Crystals that contain tantalum, calculated maximum zone-centre phonon frequency without LO shift and formation energy

The table below lists maximum zone-centre phonon frequency without LO shift and formation energy for 13 crystals that contain tantalum, calculated with MACE-MPA-0 in MACE.

| crystal | structure | max. phonon at Γ, no LO shift (cm⁻¹) | formation energy (eV/atom) |
|---|---|---|---|
| Ta2Nb3N5 | Immm | 523.9 | -0.9408 |
| TiTaPb2O6 | I4/m | 636.7 | -2.3549 |
| ZrTaN2 | P-3m1 | 396.1 | -1.1708 |
| TaNbAl6 | Cmmm | 375.9 | -0.3902 |
| Ta3V2N5 | Amm2 | 501.1 | -0.9825 |
| Ta3WC4 | Pm-3m | 505.6 | -0.4288 |
| TaSbO5 | P2/m | 856.9 | -2.1973 |
| Ta6WSi7 | C2/m | 464.1 | -0.0959 |
| Lu2TaN3O | Immm | 839.1 | -1.7468 |
| TaReTe2S2 | Imm2 | 369.3 | -0.5743 |
| TaAlN2 | P-3m1 | 651.5 | -0.9575 |
| Ta3Co2Cu | P4/mmm | 206.9 | -0.0350 |
| Mg4Ta2Se9 | P-3c1 | 236.4 | -0.8865 |

Crystals with a higher maximum zone-centre phonon frequency without LO shift mostly have a lower formation energy. Ta6WSi7 and Mg4Ta2Se9 do not fit this pattern. Maximum zone-centre phonon frequency without LO shift is higher for Ta6WSi7 (464.1 cm⁻¹ against 236.4 cm⁻¹), while its formation energy is higher (-0.0959 eV/atom against -0.8865 eV/atom).

The same deviation appears for Ta2Nb3N5 and ZrTaN2. With 523.9 cm⁻¹ against 396.1 cm⁻¹, the maximum zone-centre phonon frequency without LO shift of Ta2Nb3N5 is higher. Its formation energy, -0.9408 eV/atom, is nevertheless higher than that of ZrTaN2, -1.1708 eV/atom. Averaged over the 3 crystals that contain oxygen, formation energy is -2.0997 eV/atom. Over the other crystals it is -0.6462 eV/atom. Values of formation energy range from -2.3549 eV/atom for TiTaPb2O6 to -0.0350 eV/atom for Ta3Co2Cu.